Results for crystals of three elements: formation energy, mean nearest-neighbour distance and density

Every value in the table below is a calculated one: VASP 6.6.1 was used with PBE to obtain the formation energy, mean nearest-neighbour distance and density of 11 crystals of three elements.

| crystal | structure | formation energy (eV/atom) | mean nearest-neighbour distance (Å) | density (g/cm³) |
|---|---|---|---|---|
| ZnCd5S6 | P31m | −0.6579 | 2.4807 | 4.5 |
| AlI3O9 | P6_3 | −0.8749 | 1.8417 | 4.7 |
| SrZn2Sb2 | P-4m2 | −0.2192 | 2.8712 | 5.5 |
| NbMo2Si6 | C222 | −0.4902 | 2.5574 | 6.0 |
| GeSnO4 | P2/c | −1.5928 | 1.9323 | 6.5 |
| LaAl7Au3 | R-3c | −0.5393 | 2.6742 | 7.4 |
| TaW2O8 | Cmmm | −2.3059 | 1.9500 | 8.6 |
| Pt3Bi2Se2 | I2_13 | −0.3103 | 2.5710 | 11.8 |
| Hf4NbN5 | I4/mmm | −1.6110 | 2.2360 | 12.7 |
| Au3Pd3Sn2 | Pm | −0.2774 | 2.7631 | 13.2 |
| HfWN | Cmmm | −0.6456 | 2.1063 | 15.0 |

The formation energy is highest for SrZn2Sb2 (−0.2192 eV/atom) and lowest for TaW2O8 (−2.3059 eV/atom). Crystals with a larger mean nearest-neighbour distance tend to have a higher formation energy as well, although the trend is not strict. Look at TaW2O8 and AlI3O9 to see that the rule is not strict: TaW2O8 has a larger mean nearest-neighbour distance (1.9500 Å against 1.8417 Å), but a lower formation energy (−2.3059 eV/atom against −0.8749 eV/atom). Taking the mean formation energy of the 3 crystals that contain oxygen gives −1.5912 eV/atom, and the same mean for all the others gives −0.5939 eV/atom.